Computed values of elastic constant C44, lattice parameter c and elastic constant C13 for crystals of space group P4mm that contain nitrogen

This table presents the elastic constant C44, lattice parameter c and elastic constant C13 of 10 crystals of space group P4mm that contain nitrogen. The values were computed with PBEsol using the unnamed code.

| crystal | C44 (GPa) | c (Å) | C13 (GPa) |
|---|---|---|---|
| Zr2TaWN2 | 45 | 9.533 | 75 |
| Hf2TaWN2 | 54 | 9.279 | 127 |
| Zr2Nb2CN | 62 | 9.093 | 120 |
| ZrTaNb2N4 | 86 | 8.951 | 190 |
| HfTi2MoN4 | 86 | 8.610 | 128 |
| TiTaNb2N4 | 97 | 8.790 | 186 |
| Ti2TaWN2 | 100 | 7.782 | 167 |
| ZrTiNb2N4 | 107 | 8.775 | 127 |
| ZrHf2TiN4 | 130 | 8.898 | 112 |
| TaWMo2N2 | 143 | 7.731 | 211 |

- Among the crystals in the table, Zr2TaWN2 has the largest lattice parameter c, at 9.533 Å, while TaWMo2N2 has the smallest, at 7.731 Å.
- A larger lattice parameter c is usually accompanied by a lower elastic constant C44 in this table.
- Not every crystal fits. ZrHf2TiN4 has a larger lattice parameter c than HfTi2MoN4 (8.898 Å against 8.610 Å), but a higher elastic constant C44 (130 GPa against 86 GPa).
- ZrTaNb2N4 and ZrHf2TiN4 have nearly the same lattice parameter c, 8.951 Å and 8.898 Å, yet their elastic constants C44 differ clearly, at 86 GPa and 130 GPa.
- Those 5 crystals in the table that contain zirconium average 9.050 Å in lattice parameter c, while the others average 8.438 Å.